The table lists the work function and density of states near the Fermi level of 8 sheets that contain sulfur, calculated with r2SCAN+rVV10 in VASP. The structures entering these calculations are those obtained earlier by relaxation with r2SCAN+D3(BJ).

| crystal | form | work function (eV) | DOS within 0.2 eV of the Fermi level (states/eV per atom) |
|---|---|---|---|
| TaNbPdS6 | 2 layers | 5.71 | 0.12 |
| SnTeS | 4 layers | 5.06 | 0.24 |
| VWMoS6 | 2 layers | 5.96 | 0.37 |
| NbWS4 | 2 layers | 6.12 | 0.41 |
| VWS4 | 2 layers | 6.04 | 0.44 |
| NbMoS4 | single layer | 6.19 | 0.45 |
| HfTaTe2S2 | 3 layers | 4.70 | 0.47 |
| TaS2 | parallel, S over Ta | 5.15 | 0.50 |

Knowing the work function of a crystal here says little about its density of states near the Fermi level. The largest work function in the table belongs to NbMoS4, the smallest work function to HfTaTe2S2.